For 15 crystals that contain tantalum, we compute the shear modulus and volume per atom with PET-OMat-S, using UPET, and collect the results in the table below. Unlike the other columns, the mean atomic mass is not a calculated result but follows from the formula.

| crystal | structure | shear modulus (GPa) | volume per atom (Å³) | mean atomic mass (u) |
|---|---|---|---|---|
| HfTaSi | Pnma | 88 | 17.72 | 129 |
| ZrTaCu2 | Pmma | 38 | 16.27 | 100 |
| Ta8Ni3Pt | P422 | 81 | 16.18 | 152 |
| Ta8Co3Ni | P422 | 68 | 15.56 | 140 |
| Zr2TiTaSi8 | C222 | 101 | 15.56 | 53 |
| TaCu | C2/m | 49 | 15.39 | 122 |
| Ta4Nb4P3C5 | Cm | 80 | 13.51 | 78 |
| Ta4Al3Co8Ag | I4/mmm | 62 | 13.36 | 87 |
| HfTaCo4Si4 | Cmmm | 94 | 13.06 | 71 |
| LiTaO3 | cubic perovskite | 103 | 12.42 | 47 |
| TaNb3PN3 | Pm | 157 | 12.34 | 67 |
| Ta5NbC2N4 | Cm | 170 | 11.76 | 90 |
| HfTa3C4 | Pmmm | 185 | 11.51 | 96 |
| TaNbVC2N | Pm | 118 | 11.25 | 60 |
| Ta2AlC3 | Cmcm | 192 | 10.83 | 71 |

The shear modulus ranges from 38 GPa for ZrTaCu2 up to 192 GPa for Ta2AlC3. Most crystals follow one pattern here: the larger the volume per atom, the lower the shear modulus. HfTaSi does not follow this trend. Its volume per atom is larger than that of TaCu (17.72 Å³ against 15.39 Å³), but its shear modulus is higher (88 GPa against 49 GPa). The same happens with Zr2TiTaSi8 and Ta4Al3Co8Ag. Zr2TiTaSi8 has the larger volume per atom, at 15.56 Å³ compared with 13.36 Å³ for Ta4Al3Co8Ag, but its shear modulus is higher, at 101 GPa against 62 GPa.